Below are PBE+D3(BJ) values of effective electron mass and minimum direct gap for 13 crystals of space group R3m that contain sulfur, all calculated with VASP.

| crystal | electron mass (mₑ) | minimum direct gap (eV) |
|---|---|---|
| Bi2Te2S | 0.14 | 0.601 |
| Ga4TeSeS2 | 0.14 | 0.361 |
| Al4Se3S | 0.45 | 2.208 |
| W2SeS3 | 0.53 | 1.457 |
| Ga2In2Se3S | 0.10 | 0.392 |
| W4Se7S | 0.49 | 1.339 |
| SiPbCS | 0.26 | 0.465 |
| BeGeS3 | 0.35 | 1.134 |
| K4PbCS | 1.81 | 1.005 |
| ScBi2SbS6 | 0.26 | 0.761 |
| Sc3InSe3S3 | 0.58 | 1.657 |
| La4Te3S3 | 0.74 | 0.964 |
| Bi3SbS6 | 0.21 | 0.442 |

- The effective electron mass is largest for K4PbCS, at 1.81 mₑ, and smallest for Ga2In2Se3S, at 0.10 mₑ.
- In most cases, the larger the minimum direct gap, the larger the effective electron mass.
- Exceptions exist. One is Al4Se3S, whose minimum direct gap of 2.208 eV is larger than the 1.005 eV of K4PbCS, while its effective electron mass of 0.45 mₑ is smaller than the 1.81 mₑ of K4PbCS.